## Computed effective electron mass and minimum direct gap for crystals that contain tin

The following table summarizes the effective electron mass and minimum direct gap calculated for 19 crystals that contain tin, where every calculation used PBEsol in VASP 6.6.1.

```
crystal,structure,electron mass (mₑ),minimum direct gap (eV)
Hf3Sn3N8,R3,0.27,1.18
Al4SnO8,C2/m,0.40,3.59
GeSnPb2S6,Amm2,0.21,1.17
Li2HgSnSe3S,Cm,0.14,0.88
BaCaTiSnO6,I-4,0.75,2.94
Na2SnAs2,Ibam,0.53,0.75
Si2Ge3SnN8,Pm,0.31,2.15
SrCdSn2O6,R3,0.24,1.79
Sn2SO5,C2/m,0.58,2.73
Li2SnPbI6,P4/mmm,0.09,0.48
Ge3SnO8,R-3,0.16,1.19
La2Sn2O7,Fd-3m,0.35,2.83
BaScNbSnO6,R3m,0.99,2.36
HfSi2Ge4SnO16,C2/m,0.31,2.13
ZrGe2SnO6,P4/mmm,0.28,1.61
LiSn2BiO6,R3,0.96,2.73
ZrHf2SnO8,Pm,0.55,3.04
BaSr2Sn3O9,P-3m1,0.18,1.37
Ba3SrSn4O12,Pmm2,0.27,1.19
```

A larger minimum direct gap is mostly found in crystals whose effective electron mass is also larger. For Na2SnAs2 and SrCdSn2O6 the tendency does not hold. With 0.53 mₑ, the effective electron mass of Na2SnAs2 is larger than the 0.24 mₑ of SrCdSn2O6, yet its minimum direct gap, 0.75 eV, is smaller than 1.79 eV. The largest effective electron mass in the table is found for BaScNbSnO6, at 0.99 mₑ, and the smallest for Li2SnPbI6, at 0.09 mₑ.

It should be kept in mind that calculations of this kind leave open whether every one of these crystals can be made, as some exist only on paper.